Computed surface energy and ionisation energy for films that contain silver

The 16 films that contain silver in the table below were treated with PBE in GPAW 26.7.0, and their calculated surface energy and ionisation energy are listed.

\begin{tabular}{lrrrr}
\hline
crystal & crystal structure & film & surface energy (J/m²) & ionisation energy (eV) \\
\hline
AgCl(001) & rock salt & 16.8 Å & 0.12 & 5.5 \\
CuAgBr2(11-20) & R3m & 6.3 Å & -0.01 & 5.6 \\
Ag2O(111) & Pn-3m & 5.6 Å & 0.49 & 5.4 \\
Ag2S(010) & Cmcm & 11.1 Å & 0.13 & 5.5 \\
Li2AgSb(100) & Cmcm & 4.0 Å & 0.41 & 3.0 \\
Ag2IBr(100) & P4/nmm & 6.4 Å & 0.11 & 5.3 \\
BaAg2SnSe4(001) & I222 & 8.6 Å & 0.19 & 5.1 \\
CuAgS(010) & Cmcm & 3.4 Å & 0.17 & 5.2 \\
BaAg2SnS4(001) & I222 & 8.3 Å & 0.20 & 5.3 \\
Na3Ag2Cl5(100) & C2/m & 5.7 Å & 0.36 & 6.2 \\
CuAgF4(001) & P2\_1/c & 11.4 Å & 0.11 & 6.9 \\
AgInTe2(11-20) & R3m & 9.3 Å & 0.16 & 5.0 \\
GaAgSe2(110) & I-42d & 8.6 Å & 0.26 & 5.7 \\
AgBiS(010) & Pnma & 6.6 Å & 0.18 & 4.8 \\
TlAgTe(010) & Pnma & 4.9 Å & 0.17 & 3.7 \\
Cs2CuAgO2(010) & C2/m & 5.9 Å & 0.15 & 2.2 \\
\hline
\end{tabular}

For the crystals in the table, the surface energy and the ionisation energy appear to be unrelated. The mean surface energy is 0.10 J/m² for the 4 crystals that contain copper and 0.23 J/m² for those that do not. Values of the surface energy range from -0.01 J/m² for CuAgBr2(11-20) to 0.49 J/m² for Ag2O(111).